## Crystals of space group Fm-3m: density, shear modulus and elastic constant C11

I calculated the density, shear modulus and elastic constant C11 of 16 crystals of space group Fm-3m with MACE-MPA-0, using MACE, and collected the results in the table below.

| crystal | density (g/cm³) | shear modulus (GPa) | C11 (GPa) |
|---|---|---|---|
| Ca2SiGeO6 | 4.576 | 138 | 305 |
| TaNbCo6 | 10.693 | 113 | 341 |
| Sr2TiGeO6 | 5.532 | 111 | 296 |
| K2NbVO6 | 4.273 | 105 | 337 |
| SrMgTi2O6 | 4.264 | 96 | 325 |
| Ba2ZrTiO6 | 5.954 | 89 | 269 |
| SrCaZr2O6 | 4.622 | 84 | 322 |
| CaLaAl2O6 | 5.008 | 74 | 272 |
| NaScZr2O6 | 4.042 | 70 | 321 |
| Ba2InOsO6 | 7.712 | 65 | 219 |
| NaTiTa2O6 | 6.927 | 63 | 396 |
| SrRu2PbO6 | 7.702 | 50 | 217 |
| Ca2FeH6 | 2.790 | 49 | 155 |
| Cd2MoSiO6 | 6.626 | 49 | 266 |
| Ca2LiOsO6 | 5.327 | 38 | 137 |
| LiPb2IO6 | 8.054 | 22 | 113 |

In this table NaTiTa2O6 reaches the highest elastic constant C11, 396 GPa, while LiPb2IO6 has the lowest elastic constant C11, 113 GPa. As a rule, the shear modulus is higher where the elastic constant C11 is higher, though not in every case. This does not hold for NaTiTa2O6 and Sr2TiGeO6: NaTiTa2O6 has the higher elastic constant C11 of the two, 396 GPa against 296 GPa, and still the lower shear modulus, 63 GPa against 111 GPa. The mean elastic constant C11 comes to 322 GPa over the 4 crystals that contain titanium, and to 250 GPa over all others.